This entry lists 7 crystals that contain sulfur together with their elastic constant C33 and Debye temperature, which I obtained from BEEF-vdW calculations in VASP. Unlike the other columns, the mean atomic mass needs no calculation, since the formula fixes it.

```
crystal      structure  mean atomic mass (u)  C33 (GPa)  elastic Debye temperature (K)
TlAgS2           I-42d                  94.1       50.1                            160
InAgS2           I-42d                  71.7       56.9                            198
TlCuS2           P-4m2                  83.0       64.7                            211
CuInS2           P-4m2                  60.6       78.3                            275
BaSrCu2S2F2       P4mm                  56.8       83.3                            291
MgSnPbS3          P3m1                  74.4       96.7                            276
HfSiS4        I4_1/amd                  55.8      222.5                            378
```

There is a tendency for the elastic constant C33 to be higher in crystals whose Debye temperature is higher, but it does not hold for every pair. An exception I find is BaSrCu2S2F2, whose Debye temperature (291 K) is higher than that of MgSnPbS3 (276 K) while its elastic constant C33 (83.3 GPa) is lower than that of MgSnPbS3 (96.7 GPa). In this set the elastic constant C33 is lowest for TlAgS2 (50.1 GPa) and highest for HfSiS4 (222.5 GPa).